The table lists the density of states near the Fermi level and substitution energy of 17 point defects in crystals that contain titanium. All values were calculated with PBE in VASP.

| crystal | crystal structure | defect | DOS within 0.4 eV of the Fermi level (states/eV per atom) | substitution energy (eV) |
|---|---|---|---|---|
| Sc3TiN4 | Pm-3m | Ga-doped, cell of 32 atoms | 0.18 | 4.17 |
| Ti3TaSi4 | Pmmm | Ag-doped, cell of 32 atoms | 0.59 | 2.24 |
| TiAl6W | P4/mmm | Hf-doped, cell of 32 atoms | 0.36 | 0.22 |
| TiAl | WC type | Si-doped, cell of 36 atoms | 1.07 | −0.46 |
| HfTi2CN2 | P3m1 | W-doped, cell of 24 atoms | 0.38 | 2.47 |
| Ti | fcc | Zn-doped, cell of 27 atoms | 1.61 | −0.51 |
| LiTi2O4 | spinel | Ag-doped, cell of 28 atoms | 0.37 | 4.21 |
| Ti2AlN | P6_3/mmc | In-doped, cell of 32 atoms | 0.46 | 0.53 |
| LiTiO2 | P4/mmm | N-doped, cell of 32 atoms | 0.27 | 3.15 |
| TiMoN2 | P6_3/mmc | W-doped, cell of 32 atoms | 0.53 | 0.26 |
| ZrHfTi2Si8 | Cm | Sb-doped, cell of 24 atoms | 0.35 | 1.74 |
| Ti2CS | P6_3/mmc | As-doped, cell of 32 atoms | 0.36 | 2.02 |
| TiTaAl4 | Amm2 | Ge-doped, cell of 36 atoms | 0.46 | 0.49 |
| ZrHfTiN3 | P3m1 | Na-doped, cell of 24 atoms | 0.33 | 2.07 |
| TiAl2 | I4_1/amd | Zn-doped, cell of 24 atoms | 0.47 | 0.31 |
| Ti2AlGa | Pmmm | Zn-doped, cell of 32 atoms | 0.83 | 0.40 |
| TiTaAl2 | P2/m | Ge-doped, cell of 36 atoms | 0.87 | −0.16 |

- In most cases, the substitution energy is lower where the density of states near the Fermi level is higher. This is a tendency, not a rule.
- One exception is Ag-doped Ti3TaSi4. It has a higher density of states near the Fermi level than Hf-doped TiAl6W (0.59 states/eV per atom against 0.36 states/eV per atom), but its substitution energy is higher (2.24 eV against 0.22 eV).
- The highest density of states near the Fermi level belongs to Zn-doped Ti (1.61 states/eV per atom). The lowest density of states near the Fermi level belongs to Ga-doped Sc3TiN4 (0.18 states/eV per atom).

The defects listed have no charge. Their energies use the pure elements as the source and sink of atoms.